**Mean nearest-neighbour distance and density in crystals that contain zinc**

Calculated with PET-OMat-S in UPET: mean nearest-neighbour distance and density of 17 crystals that contain zinc.

```
crystal,structure,mean nearest-neighbour distance (Å),density (g/cm³)
HfZnCd,Imma,2.8455,10.4
MnZnGaCoN,Pmmm,2.1050,7.2
MgZnCd2O4,P3m1,2.0675,5.4
Zn2SiGeN4,P2_1,1.8567,5.4
KZnAs,P6_3/mmc,2.8391,3.6
MgZn5Se2S4,P3m1,2.3832,4.0
MnZn6,Cmmm,2.6285,6.9
Ba2ZnBiP,Ima2,2.9345,5.6
Zn3HgS4,P-43m,2.3971,5.0
Zn6Te3SeS2,P31m,2.4664,5.0
Zn2Al3,P-3m1,2.6237,4.0
Zn2TeSe,Pmc2_1,2.5399,5.3
Nb4Zn3In6Si3,Pmm2,2.7715,7.6
Zn2NiO3,P-3m1,2.1432,6.6
Zn2CdSe3,I2_12_12_1,2.5533,5.8
Mg2ZnO3,P3m1,1.9969,3.7
ZnCdP4,F222,2.3229,4.0
```

In this table, density and mean nearest-neighbour distance show no clear relation. Nearly equal density (5.4 g/cm³ for MgZnCd2O4, 5.3 g/cm³ for Zn2TeSe) comes here with clearly different mean nearest-neighbour distance, 2.0675 Å against 2.5399 Å.